### Calculated maximum gap near the Fermi level and change in volume per atom for indium-doped crystals that contain carbon

The table below lists the maximum gap near the Fermi level and change in volume per atom of 11 indium-doped crystals that contain carbon, all calculated with PBE in VASP.

| crystal | crystal structure | defect | max. gap near the Fermi level (eV) | change in volume (%) |
|---|---|---|---|---|
| Si4SnC5 | R3m | In-doped, cell of 40 atoms | 0.930 | −0.192 |
| SiPbC2 | P-4m2 | In-doped, cell of 32 atoms | 0.848 | 3.209 |
| HfTiSi2C4 | P3m1 | In-doped, cell of 32 atoms | 0.741 | 3.025 |
| HfSiC2 | R3m | In-doped, +2.25% biaxial strain in the (0001) plane, cell of 28 atoms | 1.365 | 0.683 |
| Si5SnC6 | P3m1 | In-doped, cell of 36 atoms | 1.317 | 2.342 |
| Si3GeC4 | P-43m | In-doped, cell of 32 atoms | 1.646 | 2.141 |
| TiSi3C4 | P3m1 | In-doped, cell of 32 atoms | 0.473 | 3.088 |
| SiSnC2 | R3m | In-doped, cell of 28 atoms | 1.264 | 2.825 |
| Si3SnC4 | R3m | In-doped, cell of 32 atoms | 0.414 | −0.200 |
| HfC | zinc blende | In-doped, cell of 32 atoms | 0.358 | 0.344 |
| SiC | I-4m2 | In-doped, −1.2% biaxial strain in the (001) plane, cell of 32 atoms | 1.109 | 1.966 |

Knowing the change in volume per atom of a crystal here tells us little about its maximum gap near the Fermi level. The maximum gap near the Fermi level is largest for In-doped Si3GeC4, at 1.646 eV, and smallest for In-doped HfC, at 0.358 eV.